For 9 crystals that contain oxygen, the minimum direct gaps were calculated with PBEsol+D3(BJ) in GPAW 26.7.0. The values are collected in the following table. Structural relaxation preceded these calculations and was performed with PBE+D3(BJ). The mean atomic mass follows from the chemical formula, so it does not depend on the calculations.

```
crystal  structure  minimum direct gap (eV)  mean atomic mass (u)
AlH3O3      P2_1/c                      5.5                  11.1
Li4I2O      I4/mmm                      4.5                  42.5
SbPO4       P2_1/m                      4.2                  36.1
LiIO4       I4_1/a                      1.9                  33.0
SnO         Pmn2_1                      1.8                  67.4
CdPb3O4       P4mm                      1.5                  99.8
ZnSnO2        Pmm2                      1.3                  54.0
AgIO4        I-42m                      0.8                  49.8
ZnSnO2          Pm                      0.3                  54.0
```

With 5.5 eV, the minimum direct gap of AlH3O3 is the largest in the table. That of ZnSnO2 (Pm), 0.3 eV, is the smallest. The minimum direct gap and the mean atomic mass tend to move in opposite directions: where the minimum direct gap is larger, the mean atomic mass is mostly lower. One counterexample is SnO, whose minimum direct gap of 1.8 eV is larger than that of AgIO4 (0.8 eV). Its mean atomic mass of 67.4 u is nevertheless higher than the 49.8 u found for AgIO4. Another counterexample is given by CdPb3O4 and ZnSnO2 (Pm). With 1.5 eV, the minimum direct gap of CdPb3O4 is larger than the 0.3 eV of ZnSnO2 (Pm), whereas the mean atomic mass of CdPb3O4, 99.8 u, is higher than that of ZnSnO2 (Pm), 54.0 u.